**Survey of band gap, bulk modulus, volume per atom and longitudinal speed of sound across crystals that contain beryllium**

The table below lists the band gap, bulk modulus, volume per atom and longitudinal speed of sound of 11 crystals that contain beryllium, calculated with PBE in GPAW 26.7.0.

```
crystal     structure  band gap (eV)  bulk modulus (GPa)  volume per atom (Å³)  longitudinal speed of sound (km/s)
ZnBeHgTe3        P3m1           0.48               43.09                29.333                                 3.4
BeCd2Te2Se       P3m1           0.55               43.47                29.157                                 3.5
MgZnBeTe3        P3m1           1.74               42.91                28.658                                 3.9
BeGeAs2         I-42d           0.64               69.85                20.375                                 5.4
Be2SiGeAs4        I-4           0.59               73.21                19.885                                 5.8
NaBeAs       P6_3/mmc           1.30               44.42                19.160                                 5.3
ZnBeS2           P3m1           3.10               78.92                17.314                                 6.4
LiBeP          P4/nmm           1.17               63.93                13.104                                 7.8
ZrBe5          P6/mmm           0.00              127.34                10.434                                 8.7
HfBe5          P6/mmm           0.00              131.73                10.245                                 6.9
ZnBe5          P6/mmm           0.00              107.82                 9.443                                 8.5
```

In the majority of cases, the crystals of larger volume per atom are those of lower bulk modulus. One departure from the trend concerns BeGeAs2 and NaBeAs. With 20.375 Å³ against 19.160 Å³, BeGeAs2 has the larger volume per atom, but its bulk modulus (69.85 GPa) is higher than that of NaBeAs (44.42 GPa). Among the crystals in the table, HfBe5 has the highest bulk modulus, at 131.73 GPa, and MgZnBeTe3 has the lowest bulk modulus, at 42.91 GPa. Taking separately the 3 crystals that contain tellurium, one finds a mean bulk modulus of 43.16 GPa for them and of 87.15 GPa for the rest. Since PBE usually gives slightly larger volumes than measured, the resulting densities are expected to be slightly too low.